The following table summarizes the maximum atomic spin moment and maximum gap near the Fermi level calculated for 6 hafnium vacancies, where every calculation used HSE06@PBE in GPAW. Structural relaxation preceded these calculations and was done with PBEsol.

| crystal | crystal structure | defect | max. spin moment of an atom (μB) | max. gap near the Fermi level (eV) |
|---|---|---|---|---|
| ZrHfO4 | P2_1/m | Hf vacancy, cell of 23 atoms | 0.69 | 2.71 |
| HfO2 | P4_2/nmc | Hf vacancy, +3% biaxial strain in the (001) plane, cell of 23 atoms | 0.38 | 4.11 |
| ZrHfN2F2 | P-4m2 | Hf vacancy, cell of 23 atoms | 0.17 | 1.97 |
| HfSiO4 | F-43m | Hf vacancy, cell of 23 atoms | 0.48 | 3.06 |
| ZrHf3O8 | P-42m | Hf vacancy (site 2 of 2), cell of 23 atoms | 0.41 | 3.31 |
| Cs2HfCl6 | Fm-3m | Hf vacancy, cell of 35 atoms | 0.39 | 2.60 |

Comparing the maximum gap near the Fermi level with the maximum atomic spin moment, we find no clear trend in this table. Among the crystals in the table, the Hf vacancy in HfO2 has the largest maximum gap near the Fermi level (4.11 eV), whereas the Hf vacancy in ZrHfN2F2 has the smallest (1.97 eV).